# Crystals that contain oxygen: calculated mean nearest-neighbour distance and density

The following table gives calculated values of mean nearest-neighbour distance and density for 8 crystals that contain oxygen. The calculations were carried out in UPET at the PET-MAD-S 1.6+D3(BJ) level. Unlike the other columns, the mean atomic mass was not calculated but derived from the formula of each crystal.

| crystal | mean atomic mass (u) | mean nearest-neighbour distance (Å) | density (g/cm³) |
|---|---|---|---|
| Ba2TaBiO6 (Fm-3m) | 76.06 | 2.2245 | 8.0 |
| TaNO (C2/m) | 70.32 | 1.9400 | 8.8 |
| W3MoS2O6 (Cm) | 67.30 | 2.0899 | 8.4 |
| Zr3Hf2O10 (R-3m) | 52.71 | 2.1855 | 8.1 |
| MgGeO3 (Cmcm) | 28.99 | 1.9244 | 5.3 |
| TiO2 (Fd-3m) | 26.62 | 1.8029 | 1.8 |
| Mg3ZnO4 (P4/mmm) | 25.29 | 2.0910 | 4.5 |
| SiO2 (P4_12_12) | 20.03 | 1.6126 | 2.4 |

Of all the crystals listed, TaNO shows the highest density (8.8 g/cm³) and TiO2 the lowest (1.8 g/cm³). Crystals with a higher density tend to have a higher mean atomic mass as well, although the trend is not strict. An exception to the trend appears when W3MoS2O6 is compared with Ba2TaBiO6. The density of W3MoS2O6, 8.4 g/cm³, is higher than that of Ba2TaBiO6, 8.0 g/cm³, and still its mean atomic mass is lower, 67.30 u against 76.06 u. The lower density of Ba2TaBiO6 compared with W3MoS2O6 comes despite its heavier atoms. It follows from the volume per atom, which is 15.74 Å³ for Ba2TaBiO6 and only 13.28 Å³ for W3MoS2O6, and since density is mass over volume per atom, this is the whole explanation. For Ba2TaBiO6 the density is 8.0 g/cm³ and for Zr3Hf2O10 it is 8.1 g/cm³, so the two hardly differ, yet the mean atomic mass amounts to 76.06 u in the first case and 52.71 u in the second.